**Table of lattice parameter a, band gap and formation energy for crystals of space group Fd-3m that contain selenium**

The lattice parameter a, band gap and formation energy shown here for 6 crystals of space group Fd-3m that contain selenium come from PBE calculations run in GPAW. Unlike the other columns, the mean atomic mass is simply worked out from each formula.

```json
[
  {"crystal": "MnSe2", "mean atomic mass (u)": 71, "a (Å)": 10.1369, "band gap (eV)": 0.000, "formation energy (eV/atom)": -0.468},
  {"crystal": "SnSe2", "mean atomic mass (u)": 92, "a (Å)": 11.0403, "band gap (eV)": 0.376, "formation energy (eV/atom)": -0.337},
  {"crystal": "NaSbSe2", "mean atomic mass (u)": 76, "a (Å)": 11.8889, "band gap (eV)": 0.963, "formation energy (eV/atom)": -0.634},
  {"crystal": "NaBiSe2", "mean atomic mass (u)": 97, "a (Å)": 12.0697, "band gap (eV)": 1.372, "formation energy (eV/atom)": -0.734},
  {"crystal": "CsW2Se6", "mean atomic mass (u)": 108, "a (Å)": 13.2706, "band gap (eV)": 0.000, "formation energy (eV/atom)": -0.242},
  {"crystal": "CsSb2Se6", "mean atomic mass (u)": 94, "a (Å)": 13.5738, "band gap (eV)": 0.000, "formation energy (eV/atom)": -0.182}
]
```

The largest lattice parameter a in the table belongs to CsSb2Se6, at 13.5738 Å, and the smallest lattice parameter a belongs to MnSe2, at 10.1369 Å. On the whole, a larger lattice parameter a goes along with a higher mean atomic mass in this table. Not every pair fits. The lattice parameter a of NaSbSe2 is larger than that of SnSe2 (11.8889 Å against 11.0403 Å), and still the mean atomic mass of NaSbSe2 is lower (76 u against 92 u).

As usual with PBE, the calculated band gaps are likely smaller than measured ones.